Results for crystals of space group P3m1: minimum direct gaps

We calculated minimum direct gaps for 7 crystals of space group P3m1 with RPBE in PySCF, and the results are collected in the table below. Before these calculations, the structures were relaxed with a different method, PBE. Mean atomic mass is listed for reference only. It comes from the formula, not from the calculations. As usual with this kind of calculation, it is not clear that every crystal here can be made. Some exist only on paper.

<table>
<tr><th>crystal</th><th>mean atomic mass (u)</th><th>minimum direct gap (eV)</th></tr>
<tr><td>Zn5Hg3Te8</td><td>121.84</td><td>0.27</td></tr>
<tr><td>LaYO3</td><td>55.16</td><td>4.55</td></tr>
<tr><td>YScInN3</td><td>48.45</td><td>2.09</td></tr>
<tr><td>YScGaN3</td><td>40.93</td><td>1.89</td></tr>
<tr><td>Al3Ga2InN6</td><td>34.94</td><td>1.36</td></tr>
<tr><td>YScAlN3</td><td>33.81</td><td>1.57</td></tr>
<tr><td>ScAl3Ga2N6</td><td>29.12</td><td>2.97</td></tr>
</table>

LaYO3 comes out on top for minimum direct gap with 4.55 eV, while Zn5Hg3Te8 sits at the bottom with 0.27 eV. Knowing the minimum direct gap of a crystal here tells you little about its mean atomic mass. The series YScAlN3 1.57 eV, YScGaN3 1.89 eV, YScInN3 2.09 eV swaps one element for the next one down its group, and the minimum direct gap goes up each time.